## The calculated effective electron mass and formation energy of a set of crystals of space group Pm

The table below lists the effective electron mass and formation energy of 14 crystals of space group Pm, all calculated with r2SCAN in VASP 6.6.1.

| crystal | electron mass (mₑ) | formation energy (eV/atom) |
|---|---|---|
| Ga2In2AsP3 | 0.084 | -0.3820 |
| AlGa4In3P8 | 0.150 | -0.4523 |
| AlGa2In3P6 | 0.134 | -0.4647 |
| NaAgH2S2 | 0.305 | -0.4703 |
| Hg2Pb6Se5S3 | 0.202 | -0.5446 |
| NaLiH2S2 | 0.516 | -0.8413 |
| ScAl3Ga4N8 | 0.259 | -1.1674 |
| Y3Al3Ga2N8 | 0.267 | -1.3022 |
| Ba4Ge2Te3Se4S | 0.490 | -1.4898 |
| Mg2ZnCd5O8 | 0.168 | -1.6409 |
| ZrSi4Sn3S2O14 | 0.414 | -2.2470 |
| HfSiGe2O8 | 0.455 | -2.5423 |
| TaNb2SbO10 | 0.687 | -2.5987 |
| Zr3Si4SnS2O14 | 0.839 | -2.7867 |

Of all the crystals here, Zr3Si4SnS2O14 has the largest effective electron mass, at 0.839 mₑ, and Ga2In2AsP3 the smallest effective electron mass, at 0.084 mₑ. The effective electron mass and the formation energy pull in opposite directions for most of these crystals, a larger effective electron mass generally coming with a lower formation energy. The trend is not without exceptions. The effective electron mass of NaAgH2S2 is larger than that of Mg2ZnCd5O8, 0.305 mₑ compared with 0.168 mₑ, but the formation energy of NaAgH2S2 is higher: -0.4703 eV/atom against -1.6409 eV/atom. Averaged over the 3 crystals that contain indium, the effective electron mass is 0.123 mₑ. For the others, it is 0.418 mₑ.